# Point defects in crystals that contain copper, calculated change in volume per atom, density of states near the Fermi level and distance to the site's neighbours

Listed here are 13 point defects in crystals that contain copper with their change in volume per atom, density of states near the Fermi level and distance to the site's neighbours. I obtained every value from r2SCAN calculations run in the unnamed plane-wave code.

```
crystal    crystal structure                      defect  change in volume (%)  DOS within 0.4 eV of the Fermi level (states/eV per atom)  mean distance to neighbours (Å)
Ca2CuO3                 Immm   S-doped, cell of 30 atoms                   6.5                                                      0.129                           2.1611
SrCuO2                P4/mmm  Ag-doped, cell of 32 atoms                   1.7                                                      0.176                           2.0987
Al3NiCu                 P3m1  Fe-doped, cell of 45 atoms                   0.0                                                      0.204                           2.5227
CaCu2O3                 Pmmn                     16.7% H                  -3.7                                                      0.215                           1.6343
Al2NiCu               P4/mmm                    12.5% Ag                   1.7                                                      0.226                           2.7594
Cu3Ag3Sn2                 Pm                    16.7% Ni                  -2.7                                                      0.276                           2.8370
Mg6CuSb                 Amm2                    16.7% Cd                  -2.6                                                      0.286                           3.0981
In2CuAu3                P4mm  Ag-doped, cell of 24 atoms                   0.1                                                      0.293                           2.8779
CuSn               NiAs type  Fe-doped, cell of 32 atoms                   0.0                                                      0.329                           2.6462
La2Al7Cu                P4mm  Fe-doped, cell of 40 atoms                   0.0                                                      0.346                           2.3839
Cu3AsSe4               I-42m   I-doped, cell of 32 atoms                   2.2                                                      0.411                           2.7453
TiAlCu2              Heusler                       25% V                  -0.4                                                      0.436                           2.6048
Ti2Cu                 I4/mmm  Ag-doped, cell of 27 atoms                   1.5                                                      0.652                           2.8065
```

The change in volume per atom is largest for S-doped Ca2CuO3 and smallest for CaCu2O3 with 16.7% H. In this set, knowing the change in volume per atom of a crystal tells little about its density of states near the Fermi level.